The table lists the volume per atom and band gap of 12 crystals of space group P3m1 that contain oxygen, calculated with r2SCAN in the unnamed plane-wave code. The mean atomic mass requires no calculation of the crystal. It follows from the formula alone.

```
crystal	volume per atom (Å³)	band gap (eV)	mean atomic mass (u)
MgBe3O4	8.06	5.59	14.4
TaMoCO	10.90	0.00	76.2
MgZn7O8	11.81	1.41	38.1
Mg3MnZn2O6	12.08	0.00	29.6
Ga2CO	12.32	0.00	41.9
Zn5CdO6	12.47	0.61	44.6
LaY2ScO6	13.61	3.99	45.8
LaLuY2O6	14.04	4.39	58.8
MgCd3O4	15.20	0.55	53.2
GeSnCO	15.42	0.00	54.8
CaGeCO	17.08	0.00	35.2
CsScWMoO8	19.95	4.32	48.8
```

Although the band gap of LaLuY2O6 (4.39 eV) is close to that of CsScWMoO8 (4.32 eV), their volumes per atom differ clearly, at 14.04 Å³ and 19.95 Å³. Between band gap and volume per atom, the values in the table reveal no clear connection. Among the crystals, 4 contain carbon. Their band gaps average 0.00 eV, those of the others 2.61 eV.